Computed defect formation energy and maximum shift of a host atom of selected point defects in crystals that contain selenium

Calculations with PBE in SIESTA 5.4.2 provided the defect formation energy and maximum shift of a host atom of the 8 point defects in crystals that contain selenium in the table.

\begin{tabular}{lrrrr}
\hline
crystal & crystal structure & defect & defect formation energy (eV) & max. shift of a host atom (Å) \\
\hline
Zn4Te2SeS & P3m1 & Te vacancy (site 1 of 2), cell of 31 atoms & 2.9 & 1.12 \\
Sn2SeS3 & Ima2 & Sn vacancy (next to 4 S and 2 Se), cell of 23 atoms & 3.5 & 1.05 \\
Na6GeSe & P-6m2 & Na vacancy (3-fold site), cell of 23 atoms & -0.4 & 0.74 \\
GeSb2Te3Se & – & Ge vacancy, sheet, cell of 27 atoms & 1.5 & 0.23 \\
Cd4SeS3 & P-43m & Se vacancy, cell of 31 atoms & 2.9 & 0.61 \\
Zn2CdSeS2 & P3m1 & S vacancy (next to 1 Cd and 3 Zn), cell of 23 atoms & 3.7 & 1.13 \\
Zn6SeS5 & Cm & H interstitial, cell of 25 atoms & 2.4 & 0.44 \\
Cd4Te2SeS & P3m1 & Cd vacancy (next to 4 Te), cell of 31 atoms & 2.0 & 0.35 \\
\hline
\end{tabular}

For most pairs of crystals in the table, the one with the higher defect formation energy also has the larger maximum shift of a host atom. One deviation concerns the H interstitial in Zn6SeS5 and the Na vacancy in Na6GeSe: with 2.4 eV against -0.4 eV, the H interstitial in Zn6SeS5 has the higher defect formation energy, yet its maximum shift of a host atom, 0.44 Å, is smaller than the 0.74 Å of the Na vacancy in Na6GeSe. The largest maximum shift of a host atom in the table is found for the S vacancy in Zn2CdSeS2, with 1.13 Å. The smallest maximum shift of a host atom is that of the Ge vacancy in GeSb2Te3Se, with 0.23 Å.

The defects are treated as neutral. Defect energies are given with respect to exchange of atoms with the pure elements.